### Calculated volume per atom and density for crystals that contain aluminium

This table contains calculated values of volume per atom and density for 9 crystals that contain aluminium. The calculations used PBEsol and were carried out in VASP 6.6.1. The mean atomic mass follows from the chemical formula and is therefore not an output of the calculations.

| crystal | volume per atom (Å³) | mean atomic mass (u) | density (g/cm³) |
|---|---|---|---|
| Al2GaIn5Sb2As6 (Pm) | 27.645 | 87 | 5.221 |
| Al5Sb2As2P (R3m) | 24.843 | 56 | 3.738 |
| Al2AgSn2Sb (P-6m2) | 22.000 | 87 | 6.554 |
| ScAlCdPt (F-43m) | 17.322 | 95 | 9.094 |
| ZrAlPd (Imma) | 16.719 | 75 | 7.437 |
| Al10Cu4Ru (R-3m) | 15.896 | 42 | 4.353 |
| AlGaIn4N6 (Cm) | 13.828 | 53 | 6.405 |
| Al2GaInO6 (R3) | 9.813 | 33 | 5.660 |
| AlB3N4 (P-4m2) | 6.904 | 14 | 3.471 |

The data show a tendency for a higher density to go with a higher mean atomic mass. Compare Al2GaInO6 (density 5.660 g/cm³, mean atomic mass 33 u) with Al5Sb2As2P (density 3.738 g/cm³, mean atomic mass 56 u). Here the crystal with the higher density has the lower mean atomic mass. Density is mean atomic mass divided by volume per atom. For Al5Sb2As2P the volume per atom is 24.843 Å³, for Al2GaInO6 it is 9.813 Å³. The larger volume makes Al5Sb2As2P the less dense of the two, even with its heavier atoms. Another exception occurs for AlGaIn4N6 relative to Al2GaIn5Sb2As6. Density: 6.405 g/cm³ for AlGaIn4N6, 5.221 g/cm³ for Al2GaIn5Sb2As6, so the density of AlGaIn4N6 is higher. Mean atomic mass: 53 u for AlGaIn4N6, 87 u for Al2GaIn5Sb2As6, so the mean atomic mass of AlGaIn4N6 is lower. Al2GaIn5Sb2As6 has the heavier atoms, yet the lower density. This follows from its volume per atom of 27.645 Å³, compared with 13.828 Å³ for AlGaIn4N6: the gain in volume exceeds the gain in mass. The largest value of density is found for ScAlCdPt, the smallest for AlB3N4. The two values are 9.094 g/cm³ and 3.471 g/cm³. These results do not establish that all listed crystals can be made, and some of them exist only on paper.